# Crystals of space group P3m1 that contain arsenic: Young's modulus and lattice parameter a

Listed here are 6 crystals of space group P3m1 that contain arsenic together with their Young's modulus and lattice parameter a. The calculations used WC as implemented in SIESTA.

| crystal | Young's modulus (GPa) | a (Å) |
|---|---|---|
| Ga2SbAs | 82.1 | 4.186 |
| CuAsS2 | 88.3 | 3.698 |
| In2AsP | 74.1 | 4.241 |
| Ga2AsP | 115.9 | 3.936 |
| B2SbAs | 229.0 | 3.555 |
| Al2SbAs | 81.7 | 4.197 |

As a rule, the entries with a higher Young's modulus are those with a smaller lattice parameter a. Ga2AsP and CuAsS2 go against this: Ga2AsP has the higher Young's modulus of the two (115.9 GPa against 88.3 GPa), yet its lattice parameter a is larger, 3.936 Å against 3.698 Å. Young's modulus ranges from 74.1 GPa for In2AsP up to 229.0 GPa for B2SbAs.